The maximum shift of a host atom, density of states near the Fermi level and outward shift of the neighbours of 11 point defects in crystals that contain titanium were obtained from PBE calculations performed with Quantum ESPRESSO and are collected in the table.

```
crystal	crystal structure	defect	max. shift of a host atom (Å)	DOS within 0.4 eV of the Fermi level (states/eV per atom)	mean outward shift of neighbours (Å)
Ti2Al3Co3	P-4m2	Ti vacancy (next to 8 Al and 4 Co), cell of 31 atoms	0.24	0.899	-0.06
Ti4Si3Ge	Cmmm	Ti vacancy (site 2 of 5), cell of 31 atoms	0.15	0.665	-0.04
TiAu	P4/nmm	Au vacancy, cell of 31 atoms	0.07	0.669	-0.04
Ti2SiGe	Pmmm	Si vacancy, cell of 31 atoms	0.13	0.740	-0.02
Ti3NbSi4	Pmmm	Ti-on-Si antisite (site 1 of 2), cell of 32 atoms	0.17	0.689	-0.01
TiO	P-62m	Ti vacancy (3-fold site), cell of 35 atoms	0.09	0.285	0.02
ZrHf2TiN4	Pmm2	N vacancy (site 1 of 4), cell of 31 atoms	0.06	0.379	0.03
Ti4AlInC2	P-6m2	Al-on-Ti antisite (site 1 of 2), cell of 32 atoms	0.03	0.396	0.03
Ti2CN	R-3m	Ti vacancy (next to 3 C and 3 N), cell of 31 atoms	0.11	0.265	0.07
Sr2TiRuO6	P4/mmm	O vacancy (next to 2 Ti), cell of 29 atoms	0.33	0.325	0.09
Hf2TiCN2	P3m1	Hf vacancy (next to 6 N), cell of 23 atoms	0.11	0.199	0.11
```

Crystals with a larger outward shift of the neighbours tend to have a lower density of states near the Fermi level. Not every pair fits. For the Ti-on-Si antisite in Ti3NbSi4 the outward shift of the neighbours is -0.01 Å and the density of states near the Fermi level is 0.689 states/eV per atom. For the Ti vacancy in Ti4Si3Ge they are -0.04 Å and 0.665 states/eV per atom. The density of states near the Fermi level of the Ti-on-Si antisite in Ti3NbSi4 is higher, although its outward shift of the neighbours is larger.

Among the crystals listed, the density of states near the Fermi level is highest for the Ti vacancy in Ti2Al3Co3, at 0.899 states/eV per atom, and lowest for the Hf vacancy in Hf2TiCN2, at 0.199 states/eV per atom. The mean density of states near the Fermi level is 0.281 states/eV per atom for the 3 crystals that contain nitrogen and 0.584 states/eV per atom for those that do not.